### Summary of density and lattice parameter a in crystals of the Cu3Au type

PET-OMat-S calculations in UPET give the density and lattice parameter a shown below for 12 crystals of the Cu3Au type. Mean atomic masses come directly from the formulas, not from the calculations.

```
crystal  mean atomic mass (u)  density (g/cm³)  a (Å)
Ta3Ag                     163            15.02   4.16
VPt3                      159            17.58   3.92
Ce3Sn                     135             8.10   4.80
PtRh3                     126            14.52   3.86
Co3Ir                      92            12.94   3.62
NbCo3                      67             9.25   3.64
LuAl3                      64             5.71   4.21
Ni3Cu                      60             9.07   3.53
AgP3                       50             5.12   4.02
AlFe3                      49             6.64   3.65
ZrAl3                      43             4.12   4.11
Li3Si                      12             1.36   3.91
```

Across these crystals, the mean atomic mass says little about the lattice parameter a. Ce3Sn shows the largest lattice parameter a here (4.80 Å), while Ni3Cu shows the smallest (3.53 Å).